We look at 14 point defects in crystals that contain phosphorus. Their outward shift of the neighbours, maximum shift of a host atom and defect formation energy were calculated with SevenNet-0. The code was SevenNet.

```
crystal     crystal structure                                                                                      defect  mean outward shift of neighbours (Å)  max. shift of a host atom (Å)  defect formation energy (eV)
AlIn2P3                  P3m1                                                                Al vacancy, cell of 23 atoms                                  -0.2                          0.438                         3.437
NbP                    I4_1md                   Nb-on-P antisite, +1% biaxial strain in the (001) plane, cell of 36 atoms                                   0.1                          0.259                         5.529
Al5As2P3                  R3m                                                  As vacancy (site 2 of 2), cell of 29 atoms                                  -0.4                          0.456                         3.145
BeCdSi2P4                 I-4                                                                Be vacancy, cell of 31 atoms                                  -0.1                          0.152                         1.780
Al6GaAs6P                  Cm                                                  Al vacancy (site 6 of 6), cell of 27 atoms                                  -0.3                          0.278                         2.675
GaInP2                  P-4m2                                                          P-on-Ga antisite, cell of 32 atoms                                  -0.1                          0.079                         1.258
GaB5PN5                  P3m1                                                   B vacancy (site 1 of 5), cell of 47 atoms                                   0.1                          0.101                        -0.208
Y2PCl3                 P4/mmm                                                                 Y vacancy, cell of 23 atoms                                   0.1                          0.113                         5.490
GaInSbP                  P3m1                Sb-on-P antisite, −2.4% biaxial strain in the (0001) plane, cell of 36 atoms                                   0.2                          0.266                         0.544
Al3As2P                 I-4m2                                                 Al vacancy (next to 4 As), cell of 29 atoms                                  -0.3                          0.288                         2.438
Al2InAs2P                Imm2                                         Al vacancy (next to 2 As and 2 P), cell of 29 atoms                                  -0.2                          0.282                         2.812
Nb2AsP                   Imm2  Nb vacancy (next to 4 As and 2 P), +2% biaxial strain in the (001) plane, cell of 35 atoms                                  -0.1                          0.077                         1.899
GaAlP2                    R3m                                                         Al-on-Ga antisite, cell of 28 atoms                                   0.0                          0.014                        -0.457
Ga2In2As3P                R3m                                         In vacancy (next to 3 As and 1 P), cell of 31 atoms                                  -0.4                          0.408                         1.936
```

There is a tendency here. A larger maximum shift of a host atom mostly means a smaller outward shift of the neighbours. The tendency does not hold for the Sb-on-P antisite in GaInSbP and the Nb vacancy in Nb2AsP. The maximum shift of a host atom is 0.266 Å for the Sb-on-P antisite in GaInSbP and 0.077 Å for the Nb vacancy in Nb2AsP. The outward shift of the neighbours is 0.2 Å for the Sb-on-P antisite in GaInSbP and -0.1 Å for the Nb vacancy in Nb2AsP, so larger for the Sb-on-P antisite in GaInSbP. The As vacancy in Al5As2P3 has the largest maximum shift of a host atom, at 0.456 Å. The Al-on-Ga antisite in GaAlP2 has the smallest, at 0.014 Å.

All defects here are neutral. The energies refer to exchanging atoms with the pure elements.